**Calculated effective electron mass and effective hole mass of crystals that contain sulfur**

The table lists the effective electron mass and effective hole mass of 13 crystals that contain sulfur, calculated with rVV10 in the unnamed plane-wave code.

| crystal | structure | electron mass (mₑ) | hole mass (mₑ) |
|---|---|---|---|
| C4S3Cl4 | P-1 | 1.84 | 3.4 |
| H27C17S | P-1 | 4.12 | 3.2 |
| H4CSN2 | P2_1/c | 0.73 | 3.1 |
| ZnCoS2 | P-4m2 | 2.28 | 1.9 |
| CS2 | Pnma | 1.31 | 1.5 |
| SiTeS | Ima2 | 0.42 | 0.9 |
| In3GeSbS7 | P3m1 | 0.40 | 0.8 |
| SnS2 | R-3m | 0.42 | 0.7 |
| ZrHf3S8 | P-3m1 | 0.71 | 0.7 |
| Si4Sn4Te9S3 | P1 | 0.43 | 0.7 |
| Ge2SeS | P2_1/c | 0.33 | 0.5 |
| Sc2GeTe2S2 | R3m | 0.53 | 0.3 |
| InS | R-3m | 0.09 | 0.1 |

- Crystals with a larger effective hole mass tend to have a larger effective electron mass as well.
- One deviation is found for In3GeSbS7 and Sc2GeTe2S2. The effective hole mass is 0.8 mₑ for In3GeSbS7 and 0.3 mₑ for Sc2GeTe2S2, while the effective electron mass is 0.40 mₑ and 0.53 mₑ, so the effective electron mass of In3GeSbS7 is smaller despite its larger effective hole mass.
- The effective electron mass ranges from 0.09 mₑ for InS to 4.12 mₑ for H27C17S.